The table below gives the distance to the site's neighbours and change in volume per atom of 6 point defects in crystals that contain zirconium, calculated with PW91 in SIESTA.

```
crystal	crystal structure	defect	mean distance to neighbours (Å)	change in volume (%)
ZrHf2TiO8	Pmm2	F-doped, cell of 24 atoms	2.0507	1.16
ZrTiPb2O6	Amm2	16.7% N	2.1620	2.31
BaZr2PbO6	Pmm2	16.7% F	2.1853	1.58
Zr2HfTiN4	P4/mmm	12.5% W	2.2348	-1.25
ZrHf4N5	Immm	20% O	2.3140	0.14
Ba2ZrTiO6	Fm-3m	Pb-doped, cell of 40 atoms	2.9082	-0.41
```

There is a general tendency for the change in volume per atom to be smaller where the distance to the site's neighbours is larger, although the pattern is not strict. ZrTiPb2O6 with 16.7% N and F-doped ZrHf2TiO8 illustrate an exception: the distance to the site's neighbours of ZrTiPb2O6 with 16.7% N (2.1620 Å) is larger than that of F-doped ZrHf2TiO8 (2.0507 Å), but the change in volume per atom of ZrTiPb2O6 with 16.7% N (2.31 %) is larger than that of F-doped ZrHf2TiO8 (1.16 %). The largest change in volume per atom in the table belongs to ZrTiPb2O6 with 16.7% N (2.31 %). The smallest change in volume per atom belongs to Zr2HfTiN4 with 12.5% W (-1.25 %). The 3 crystals that contain hafnium have a mean change in volume per atom of 0.02 %, against 1.16 % for the rest.